Table of density of states near the Fermi level and formation energy for crystals that contain gallium

For 8 crystals that contain gallium, the density of states near the Fermi level and formation energy were calculated with PBE, using SIESTA 5.4.2, and are summarised in the table. Unlike the other values, the mean atomic mass was not calculated but taken from the formula.

```json
[
  {"crystal": "GaInBAs3", "structure": "P3m1", "mean atomic mass (u)": 70, "DOS within 0.2 eV of the Fermi level (states/eV per atom)": 0.043, "formation energy (eV/atom)": 0.048},
  {"crystal": "MgGaAgPt", "structure": "F-43m", "mean atomic mass (u)": 99, "DOS within 0.2 eV of the Fermi level (states/eV per atom)": 0.326, "formation energy (eV/atom)": -0.362},
  {"crystal": "Mg3Ga2Pt3", "structure": "Pmm2", "mean atomic mass (u)": 100, "DOS within 0.2 eV of the Fermi level (states/eV per atom)": 0.410, "formation energy (eV/atom)": -0.509},
  {"crystal": "Ga3Ni5", "structure": "Cmmm", "mean atomic mass (u)": 63, "DOS within 0.2 eV of the Fermi level (states/eV per atom)": 0.510, "formation energy (eV/atom)": -0.344},
  {"crystal": "GaInP2", "structure": "R-3m", "mean atomic mass (u)": 62, "DOS within 0.2 eV of the Fermi level (states/eV per atom)": 0.570, "formation energy (eV/atom)": -0.001},
  {"crystal": "LiZr2GaO6", "structure": "P4/mmm", "mean atomic mass (u)": 36, "DOS within 0.2 eV of the Fermi level (states/eV per atom)": 0.654, "formation energy (eV/atom)": -2.208},
  {"crystal": "V3Ga2Fe3C2", "structure": "P-4m2", "mean atomic mass (u)": 48, "DOS within 0.2 eV of the Fermi level (states/eV per atom)": 0.839, "formation energy (eV/atom)": -0.183},
  {"crystal": "GaIr3", "structure": "P6_3/mmc", "mean atomic mass (u)": 162, "DOS within 0.2 eV of the Fermi level (states/eV per atom)": 0.988, "formation energy (eV/atom)": -0.058}
]
```

Within this set, the formation energy cannot be inferred from the mean atomic mass, as no clear relation between them is seen.